## Calculated electron affinity, band gap and ionisation energy for single layers

Below are the electron affinity, band gap and ionisation energy for 7 single layers. All values come from TPSS calculations that I ran in VASP. Structural relaxation was done separately, with PBE+D3(BJ), before the calculations reported here.

```
crystal   electron affinity (eV)  band gap (eV)  ionisation energy (eV)
Bi2Te3                       4.3          1.132                    5.43
ZrSnS4                       6.3          0.362                    6.62
AlCl3                        2.1          5.870                    8.00
Mg2SnBr6                     3.4          2.978                    6.37
CdMoTeO6                     4.8          3.355                    8.11
SnS2                         5.2          1.672                    6.83
MnBi2Te4                     4.0          0.766                    4.75
```

Crystals with a higher ionisation energy tend to have a larger band gap as well, though not in every case. Not every crystal fits. Compared with Bi2Te3, ZrSnS4 has a higher ionisation energy (6.62 eV versus 5.43 eV) but a smaller band gap (0.362 eV versus 1.132 eV). Of all entries, CdMoTeO6 shows the highest ionisation energy (8.11 eV), while MnBi2Te4 shows the lowest ionisation energy (4.75 eV).